The formation energy, maximum atomic spin moment and volume per atom shown here for 13 crystals of space group F-43m were not measured but calculated, with PBE+U as implemented in VASP.

```json
[
  {"crystal": "Li4VF7", "formation energy (eV/atom)": -3.23, "max. spin moment of an atom (μB)": 1.90, "volume per atom (Å³)": 12.43},
  {"crystal": "CrAg4F7", "formation energy (eV/atom)": -1.80, "max. spin moment of an atom (μB)": 2.92, "volume per atom (Å³)": 18.78},
  {"crystal": "CdCo5O8", "formation energy (eV/atom)": -1.35, "max. spin moment of an atom (μB)": 2.67, "volume per atom (Å³)": 10.21},
  {"crystal": "TiNi4GeO8", "formation energy (eV/atom)": -1.96, "max. spin moment of an atom (μB)": 1.78, "volume per atom (Å³)": 10.45},
  {"crystal": "MnCr4CoO8", "formation energy (eV/atom)": -2.23, "max. spin moment of an atom (μB)": 4.55, "volume per atom (Å³)": 11.08},
  {"crystal": "Mn4CdFeO8", "formation energy (eV/atom)": -1.82, "max. spin moment of an atom (μB)": 4.19, "volume per atom (Å³)": 12.00},
  {"crystal": "Gd4InIr", "formation energy (eV/atom)": -0.51, "max. spin moment of an atom (μB)": 7.03, "volume per atom (Å³)": 27.79},
  {"crystal": "Eu4PdSn", "formation energy (eV/atom)": -0.47, "max. spin moment of an atom (μB)": 6.84, "volume per atom (Å³)": 33.66},
  {"crystal": "MnNi5O8", "formation energy (eV/atom)": -1.17, "max. spin moment of an atom (μB)": 3.85, "volume per atom (Å³)": 10.34},
  {"crystal": "Eu4CdIr", "formation energy (eV/atom)": -0.29, "max. spin moment of an atom (μB)": 6.81, "volume per atom (Å³)": 32.69},
  {"crystal": "Cr4CdCoO8", "formation energy (eV/atom)": -2.12, "max. spin moment of an atom (μB)": 2.97, "volume per atom (Å³)": 11.46},
  {"crystal": "MnCu4F7", "formation energy (eV/atom)": -1.76, "max. spin moment of an atom (μB)": 4.58, "volume per atom (Å³)": 15.79},
  {"crystal": "Eu5Ni6Sn14Pb4", "formation energy (eV/atom)": -0.26, "max. spin moment of an atom (μB)": 6.73, "volume per atom (Å³)": 24.81}
]
```

Of the crystals in the table, Eu5Ni6Sn14Pb4 had the highest formation energy, at -0.26 eV/atom, and Li4VF7 the lowest, at -3.23 eV/atom. Crystals with a larger maximum atomic spin moment generally also had a higher formation energy. This did not hold for MnCr4CoO8 and CdCo5O8. The maximum atomic spin moment of MnCr4CoO8, 4.55 μB, exceeded that of CdCo5O8, 2.67 μB, but the formation energy of MnCr4CoO8 was lower, at -2.23 eV/atom against -1.35 eV/atom. A mean formation energy of -0.34 eV/atom was found for the 3 crystals that contain europium, and one of -1.79 eV/atom for the rest.